The values of minimum direct gap, median optical transition energy and reflectance at 589 nm shown here for 10 crystals that contain oxygen come from mBJ calculations carried out in VASP. The geometries used here come from an earlier relaxation with HSE06. No calculation is needed for the mean atomic mass, which is fixed by the chemical formula.

```
crystal                    mean atomic mass (u)  minimum direct gap (eV)  median optical transition energy (eV)  reflectance at 589 nm (%)
Mg5HgO6 (P-6m2)                            34.8                     0.90                                   9.62                        5.6
HfGeO3 (cubic perovskite)                  59.8                     2.64                                   5.55                       20.7
TiGeO3 (cubic perovskite)                  33.7                     2.71                                   5.58                       23.7
GeSnO3 (cubic perovskite)                  47.9                     3.23                                   5.53                       18.1
SrSnO3 (I4/mcm)                            50.9                     3.51                                  10.66                        8.8
Rb2KNb3O9 (P3m1)                           42.2                     3.63                                   7.54                       14.2
Ta2O5 (C2/m)                               63.1                     4.72                                   9.45                        7.9
Sc2Ge2O7 (C2/m)                            31.6                     5.88                                  10.10                        7.6
SiGeO4 (I-4)                               27.5                     7.79                                  15.70                        2.8
GeCO4 (I-4)                                24.8                     7.96                                  14.74                        4.9
```

Crystals with a higher reflectance at 589 nm mostly show a lower median optical transition energy, with some exceptions. This does not hold for TiGeO3 and GeSnO3. The reflectance at 589 nm of TiGeO3 is higher (23.7 % against 18.1 %), but its median optical transition energy of 5.58 eV is higher than the 5.53 eV of GeSnO3. In this set, SiGeO4 has the lowest reflectance at 589 nm, at 2.8 %, and TiGeO3 the highest reflectance at 589 nm, at 23.7 %.